The maximum zone-centre phonon frequency without LO shift, c-axis product of resistivity and mean free path and formation energy of 9 crystals that contain palladium were obtained from r2SCAN calculations performed with the unnamed plane-wave code and are collected in the table. Unlike the other quantities, the mean atomic mass follows from the composition alone and was not obtained from the calculations.

| crystal | structure | max. phonon at Γ, no LO shift (cm⁻¹) | c-axis product of resistivity and mean free path (×10⁻¹⁶ Ω m²) | mean atomic mass (u) | formation energy (eV/atom) |
|---|---|---|---|---|---|
| Hf2Pd | I4/mmm | 174.0 | 12.230 | 154.5 | -0.52 |
| AuPdSnSb | P3m1 | 179.0 | 16.015 | 136.0 | -0.28 |
| InAgAuPd | P3m1 | 185.1 | 13.643 | 131.5 | -0.16 |
| CuPdSnSb | P3m1 | 216.1 | 13.281 | 102.6 | -0.24 |
| CuPd2Sb | P3m1 | 220.7 | 22.486 | 99.5 | 0.09 |
| Pd3Mo | I4/mmm | 221.9 | 21.505 | 103.8 | -0.04 |
| InCuPd2 | P3m1 | 227.6 | 16.498 | 97.8 | -0.04 |
| NiPdSi4 | P4/mmm | 370.4 | 11.484 | 46.2 | -0.23 |
| HfPdRuSi2 | I-4m2 | 555.3 | 9.036 | 88.4 | -0.73 |

The extremes of the c-axis product of resistivity and mean free path are given by CuPd2Sb with 22.486 ×10⁻¹⁶ Ω m² at the upper end and by HfPdRuSi2 with 9.036 ×10⁻¹⁶ Ω m² at the lower end. Crystals with a larger c-axis product of resistivity and mean free path tend to have a higher formation energy as well. AuPdSnSb goes against this: its c-axis product of resistivity and mean free path is larger than that of NiPdSi4 (16.015 ×10⁻¹⁶ Ω m² against 11.484 ×10⁻¹⁶ Ω m²), yet its formation energy is lower (-0.28 eV/atom against -0.23 eV/atom).